Computed formation energy, mean nearest-neighbour distance and density of crystals of space group P3m1

The formation energy, mean nearest-neighbour distance and density shown here for 7 crystals of space group P3m1 were obtained by calculation, with PBE as the method and the unnamed code as the program.

| crystal | formation energy (eV/atom) | mean nearest-neighbour distance (Å) | density (g/cm³) |
|---|---|---|---|
| AlGa2AsN2 | -0.26 | 2.03 | 5.01 |
| La2LuScO6 | -3.34 | 2.24 | 6.78 |
| AlGa3In2As6 | -0.30 | 2.52 | 4.94 |
| Si2Ge3Sn3 | 0.10 | 2.53 | 4.78 |
| Ga3InAs4 | -0.29 | 2.51 | 5.14 |
| Sn3Te2S | -0.31 | 3.07 | 5.93 |
| TiAlCu | -0.07 | 2.69 | 5.11 |

Of all the crystals listed, La2LuScO6 has the highest density (6.78 g/cm³) and Si2Ge3Sn3 the lowest (4.78 g/cm³). As a rule, though not a strict one, the crystals with a higher formation energy are those with a lower density. One exception is TiAlCu compared with AlGa3In2As6. Although the formation energy of TiAlCu is higher, at -0.07 eV/atom against -0.30 eV/atom, its density of 5.11 g/cm³ is higher than the 4.94 g/cm³ of AlGa3In2As6. The volumes from PBE are usually slightly larger than measured ones, and the densities therefore slightly lower.